### Computed values of band gaps across crystals that contain indium

The table below lists the band gaps of 8 crystals that contain indium, calculated with optB88-vdW in CP2K. Prior to these calculations, all structures were relaxed with PBEsol. Unlike the other columns, the mean atomic mass is derived from the formula alone and was not calculated.

```
crystal,structure,mean atomic mass (u),band gap (eV)
Sc2InN3,C2/m,41,1.490
InGaZnO4,R3m,45,1.231
YIn2N3,P-3m1,60,0.970
Ga2InBN4,Pm,40,1.330
AlInO3,P6_3/mmc,38,2.404
Sc2GaIn2N5,R3m,46,1.020
In2Se3,R-3c,93,0.000
GaInCu2O4,P-3m1,47,0.383
```

Crystals with a higher mean atomic mass tend to have a smaller band gap, although the relation is not strict. Not every pair follows the trend, however. Sc2InN3 has a higher mean atomic mass than Ga2InBN4, with 41 u compared with 40 u, but its band gap of 1.490 eV is larger than the 1.330 eV of Ga2InBN4. The largest band gap in the table belongs to AlInO3 (2.404 eV), the smallest to In2Se3 (0.000 eV).